## Films that contain selenium: mean nearest-neighbour distance, band gap and surface energy

Using VASP at the r2SCAN level, we have calculated the mean nearest-neighbour distance, band gap and surface energy of 9 films that contain selenium, and the table below sets them side by side.

| crystal | crystal structure | film | mean nearest-neighbour distance (Å) | band gap (eV) | surface energy (J/m²) |
|---|---|---|---|---|---|
| Pd4Se(001) | P-42_1c | 5.6 Å | 2.4034 | 0.0 | 1.1 |
| PdSe2(001) | Pa-3 | 9.3 Å | 2.4523 | 0.0 | 0.3 |
| GaTlSe2(100) | I4/mcm | 11.9 Å | 2.6332 | 1.0 | 0.2 |
| MgSnPbSe3(11-20) | P3m1 | 8.3 Å | 2.6891 | 1.6 | 0.2 |
| Cd3SeS2(010) | Imm2 | 6.3 Å | 2.5093 | 1.9 | 0.5 |
| Zn5Te4Se(010) | Cm | 6.4 Å | 2.5258 | 2.0 | 0.3 |
| Cd5Se2S3(010) | Cm | 6.3 Å | 2.5194 | 2.0 | 0.4 |
| MgZn3CdSe5(100) | Imm2 | 4.1 Å | 2.4101 | 2.6 | 0.4 |
| CdSeO4(100) | Pmn2_1 | 6.6 Å | 1.7475 | 3.0 | 0.4 |

Although the mean nearest-neighbour distance of Pd4Se(001), 2.4034 Å, is close to that of MgZn3CdSe5(100), 2.4101 Å, the band gap of the two is clearly different: 0.0 eV against 2.6 eV. For these crystals, knowing the mean nearest-neighbour distance tells us little about the band gap, since the two are not clearly related here. Averaging over the 4 crystals that contain cadmium, we obtain a band gap of 2.4 eV, whereas the rest of the table gives 0.9 eV.